For 14 point defects in crystals that contain gallium, the change in volume per atom and distance to the site's neighbours were calculated with WC using SIESTA, and the values are given below.

```
crystal	crystal structure	defect	change in volume (%)	mean distance to neighbours (Å)
Ga2PN	P3m1	5.56% Si	-0.10	1.79
GaInO3	P6_3/mmc	16.7% Ge	-1.03	2.00
Al2Ga2InN5	R3m	6.67% O	1.15	2.04
GaIn3AsN3	Pm	16.7% Cd	-1.37	2.22
AlGa2PN2	Cm	12.5% Hg	1.82	2.30
GaTlAsP	Pmm2	12.5% Si	0.25	2.36
Ga5As3P2	I-4m2	Si-doped, cell of 30 atoms	0.28	2.41
AlGaIn2As4	R3m	25% Ge	-1.12	2.50
GaIn2P3	P3m1	8.33% Ge	0.84	2.59
Ga2SbAs	P-4m2	Se-doped, cell of 32 atoms	-0.11	2.60
GaIn3P4	R3m	6.25% Se	1.67	2.66
GaBi	zinc blende	25% Se	-3.06	2.67
GaAu	Pnma	12.5% Si	-0.86	2.71
GaInCu2Se4	I-4	Pb-doped, cell of 32 atoms	2.65	2.81
```

The distance to the site's neighbours does not follow the change in volume per atom in any clear way here. Averaged over the 4 crystals that contain nitrogen, the distance to the site's neighbours is 2.09 Å, while the remaining crystals average 2.53 Å. For Pb-doped GaInCu2Se4 a distance to the site's neighbours of 2.81 Å was obtained, the largest in the set, and for Ga2PN with 5.56% Si one of 1.79 Å, the smallest.